## Crystals that contain tungsten: density of states near the Fermi level and Fermi velocity

For 13 crystals that contain tungsten, we calculated density of states near the Fermi level and Fermi velocity with r2SCAN, using VASP 6.6.1. The results are given in the following table. These calculations start from structures that had previously been relaxed with PBE.

```
crystal  structure  DOS within 0.2 eV of the Fermi level (states/eV per atom)  mean Fermi velocity (×10⁵ m/s)
HfWSi2      P4/mmm                                                      0.556                           4.308
TaW2        I4/mmm                                                      0.410                           7.321
HfAlWC         R3m                                                      0.447                           4.078
ZrWC2         R-3m                                                      0.273                           6.078
TaWC          P3m1                                                      0.324                           6.893
CoNiW2        Pmmm                                                      0.695                           3.818
CoW2Si       F-43m                                                      0.390                           4.373
WMo2          Fmmm                                                      0.492                           7.947
HfWCN       P4/mmm                                                      0.391                           7.329
NbW           Imma                                                      0.598                           6.781
TiWN2         P3m1                                                      0.194                           2.776
TaW2         P-3m1                                                      0.435                           7.262
TaW      CsCl type                                                      0.727                           6.791
```

The highest Fermi velocity in the table belongs to WMo2, at 7.947 ×10⁵ m/s, and the lowest to TiWN2, at 2.776 ×10⁵ m/s. No clear connection between the density of states near the Fermi level and the Fermi velocity can be seen in these data.